### Minimum direct gaps of crystals that contain silicon

For 12 crystals that contain silicon I computed the minimum direct gaps with r2SCAN in GPAW 26.7.0, and the results are collected in the table below. The crystal structures were relaxed beforehand with PBEsol. The mean atomic mass given in the table is derived from the formula alone.

| crystal | structure | minimum direct gap (eV) | mean atomic mass (u) |
|---|---|---|---|
| SiSn3C4 | P-43m | 2.04 | 54.03 |
| Si3Sn | P3m1 | 0.37 | 50.74 |
| Si3Sn | Fmm2 | 0.48 | 50.74 |
| Si3Sn | R3m | 0.65 | 50.74 |
| ZrHfSiO6 | P2 | 5.35 | 43.75 |
| SnSiO4 | I4_1md | 3.22 | 35.13 |
| LaNbSi2O8 | I-4m2 | 2.82 | 34.66 |
| Mg2Si | antifluorite | 2.49 | 25.56 |
| LiAlSi | half-Heusler | 1.97 | 20.67 |
| Si3N4 | Fd-3m | 4.05 | 20.04 |
| SiO2 | Pna2_1 | 6.40 | 20.03 |
| SiO2 | P4_2/mnm | 6.44 | 20.03 |

The minimum direct gap spans from 0.37 eV for Si3Sn (P3m1) up to 6.44 eV for SiO2 (P4_2/mnm). The mean atomic mass and the minimum direct gap broadly run against each other here: where the first is higher, the second is usually smaller. The trend breaks for ZrHfSiO6 relative to LiAlSi, where a higher mean atomic mass (43.75 u rather than 20.67 u) comes with a minimum direct gap that is larger, namely 5.35 eV rather than 1.97 eV. SiSn3C4 versus Si3Sn (P3m1) breaks the pattern too. Although SiSn3C4 is the one with the higher mean atomic mass (54.03 u, where Si3Sn (P3m1) has 50.74 u), its minimum direct gap is larger, with 2.04 eV for SiSn3C4 compared with 0.37 eV for Si3Sn (P3m1). The mean minimum direct gap is 4.85 eV over the 5 crystals that contain oxygen and 1.72 eV over the others.